## Computed band gap, Poisson's ratio, Young's modulus and transverse speed of sound of crystals that contain sulfur

We calculated the band gap, Poisson's ratio, Young's modulus and transverse speed of sound of 7 crystals that contain sulfur with r2SCAN+D4. The runs were done in VASP. The table below collects the results.

```
crystal	structure	band gap (eV)	Poisson's ratio	Young's modulus (GPa)	transverse speed of sound (km/s)
CdHg3Te3S	Pmm2	0.00	0.37	35.6	1.3
MgS	zinc blende	4.21	0.35	57.0	3.2
BeS	zinc blende	3.58	0.22	170.5	5.4
K4SeS	R-3m	2.60	0.29	23.9	2.1
CdS	rock salt	0.73	0.31	97.4	2.5
MgCdHg2Te3S	Pm	0.45	0.36	37.2	1.5
Mg3CdTe3S	Pmm2	2.00	0.34	41.1	1.9
```

Among these crystals, the band gap is largest for MgS (4.21 eV). It is smallest for CdHg3Te3S (0.00 eV). In most cases, the crystals with a larger band gap also have a higher transverse speed of sound. MgS and BeS run against this trend. MgS has the larger band gap (4.21 eV against 3.58 eV). Yet its transverse speed of sound is lower (3.2 km/s against 5.4 km/s).

Some of these crystals exist only on paper. The calculations do not show which of them can be made.